This brief covers 13 crystals of three elements. The minimum direct gaps in the table come from my LDA calculations in VASP. All calculations start from structures relaxed with r2SCAN. The mean atomic mass is not a calculated result. It follows directly from the formula.

| crystal | structure | minimum direct gap (eV) | mean atomic mass (u) |
|---|---|---|---|
| NaMnBi | P4/nmm | 0.4 | 96 |
| Al3Ga2Sb5 | I-4m2 | 0.5 | 83 |
| Ba2SO | Pmma | 1.2 | 81 |
| Zn2CdSe3 | P3m1 | 0.6 | 80 |
| MgCdSe2 | R-3m | 0.6 | 74 |
| Al5Sb3As2 | Imm2 | 0.8 | 65 |
| NbBiO4 | Cmc2_1 | 2.7 | 61 |
| HfZnO3 | R-3 | 4.2 | 58 |
| ScTaO4 | P2_1 | 3.1 | 48 |
| Ga3InN4 | P6_3mc | 1.2 | 48 |
| ZnSnO3 | R-3 | 1.6 | 46 |
| SrZnF4 | Cmc2_1 | 4.5 | 38 |
| AlBN2 | P3m1 | 4.5 | 16 |

- I see a tendency for a larger minimum direct gap to go with a lower mean atomic mass. It is not without exceptions.
- HfZnO3 and ZnSnO3 do not fit the tendency. With 4.2 eV against 1.6 eV, HfZnO3 has the larger minimum direct gap, while its mean atomic mass of 58 u is higher than the 46 u of ZnSnO3.
- I find another exception in NbBiO4 and Ga3InN4: NbBiO4 has the larger minimum direct gap of the two (2.7 eV versus 1.2 eV) and still shows a higher mean atomic mass (61 u versus 48 u).